The table below gives the mean nearest-neighbour distance and surface energy of 13 films with (001) faces, which I calculated with rigid-ion Morse in LAMMPS.

```json
[
  {"crystal": "SiO2(001)", "crystal structure": "rutile", "film": "12.1 Å", "mean nearest-neighbour distance (Å)": 1.6945, "surface energy (J/m²)": 2.404},
  {"crystal": "Al2O3(001)", "crystal structure": "C2/m", "film": "16.3 Å", "mean nearest-neighbour distance (Å)": 1.7234, "surface energy (J/m²)": 2.474},
  {"crystal": "Si3GeO8(001)", "crystal structure": "Immm", "film": "9.1 Å", "mean nearest-neighbour distance (Å)": 1.7437, "surface energy (J/m²)": 1.938},
  {"crystal": "Al4GeO8(001)", "crystal structure": "C2/m", "film": "22.8 Å", "mean nearest-neighbour distance (Å)": 1.7527, "surface energy (J/m²)": 2.417},
  {"crystal": "Li2O(001)", "crystal structure": "Pnma", "film": "11.7 Å", "mean nearest-neighbour distance (Å)": 1.9571, "surface energy (J/m²)": 0.838},
  {"crystal": "LiScO2(001)", "crystal structure": "P4_12_12", "film": "6.6 Å", "mean nearest-neighbour distance (Å)": 1.9722, "surface energy (J/m²)": 1.317},
  {"crystal": "MgSnO3(001)", "crystal structure": "C2/m", "film": "12.0 Å", "mean nearest-neighbour distance (Å)": 1.9763, "surface energy (J/m²)": 1.058},
  {"crystal": "SnO2(001)", "crystal structure": "Pbcn", "film": "7.9 Å", "mean nearest-neighbour distance (Å)": 1.9873, "surface energy (J/m²)": 2.010},
  {"crystal": "LiFeO2(001)", "crystal structure": "I4_1/amd", "film": "4.1 Å", "mean nearest-neighbour distance (Å)": 2.0028, "surface energy (J/m²)": 2.180},
  {"crystal": "CoO(001)", "crystal structure": "rock salt", "film": "16.7 Å", "mean nearest-neighbour distance (Å)": 2.1187, "surface energy (J/m²)": 1.000},
  {"crystal": "Ba2ZnO3(001)", "crystal structure": "C2/c", "film": "6.2 Å", "mean nearest-neighbour distance (Å)": 2.1782, "surface energy (J/m²)": 0.922},
  {"crystal": "SrO(001)", "crystal structure": "rock salt", "film": "15.6 Å", "mean nearest-neighbour distance (Å)": 2.5727, "surface energy (J/m²)": 0.590},
  {"crystal": "BaO(001)", "crystal structure": "rock salt", "film": "11.0 Å", "mean nearest-neighbour distance (Å)": 2.7506, "surface energy (J/m²)": 0.576}
]
```

Crystals with a larger mean nearest-neighbour distance mostly have a lower surface energy. The tendency does not hold for LiFeO2(001) and Li2O(001). Although LiFeO2(001) has the larger mean nearest-neighbour distance, 2.0028 Å compared with 1.9571 Å, its surface energy of 2.180 J/m² is higher than the 0.838 J/m² of Li2O(001). Of all entries, BaO(001) shows the largest mean nearest-neighbour distance (2.7506 Å) and SiO2(001) the smallest (1.6945 Å).